# Crystals of space group P2/m: degree of spin polarisation near the Fermi level, net spin moment per atom and density of states near the Fermi level

Below are 14 crystals of space group P2/m. Their degree of spin polarisation near the Fermi level, net spin moment per atom and density of states near the Fermi level were calculated with r2SCAN. The program was VASP. Structure relaxation was done separately, with PBEsol. The mean atomic mass was not calculated. It is taken from the formula.

| crystal | degree of spin polarisation (%) | net moment per atom (μB) | mean atomic mass (u) | DOS within 0.2 eV of the Fermi level (states/eV per atom) |
|---|---|---|---|---|
| MnCr3S4 | 6.63 | 1.608 | 42.4 | 0.55 |
| CoNiPd2O4 | 75.90 | 0.152 | 49.3 | 0.41 |
| Co4PdPt2Ir | 62.14 | 1.151 | 115.6 | 0.81 |
| FePdTe2Se2 | 21.75 | 0.200 | 95.9 | 0.39 |
| Fe5Ni3Pt2 | 51.42 | 1.734 | 84.5 | 0.59 |
| FeCoNiPd | 59.33 | 1.453 | 70.0 | 0.69 |
| FeCo2Ni | 62.97 | 1.740 | 58.1 | 0.71 |
| MnFe2Ni3 | 50.52 | 1.815 | 57.1 | 0.58 |
| FeNi2 | 64.98 | 1.420 | 57.7 | 0.75 |
| CoNi | 72.00 | 1.253 | 58.8 | 0.94 |
| FeCoNiPt | 46.47 | 1.471 | 92.1 | 0.58 |
| CoNiPd2 | 74.42 | 0.850 | 82.6 | 1.00 |
| CoNi2Pt | 64.46 | 0.949 | 92.8 | 0.86 |
| MnGaSe2Br | 19.18 | 0.997 | 72.5 | 0.04 |

CoNiPd2O4 has the highest degree of spin polarisation near the Fermi level, with 75.90 %. MnCr3S4 has the lowest, with 6.63 %. The density of states near the Fermi level and the degree of spin polarisation near the Fermi level tend to rise together. There may be exceptions. An exception is Co4PdPt2Ir. Its density of states near the Fermi level of 0.81 states/eV per atom is higher than the 0.41 states/eV per atom of CoNiPd2O4. Its degree of spin polarisation near the Fermi level of 62.14 % is lower than the 75.90 % of CoNiPd2O4.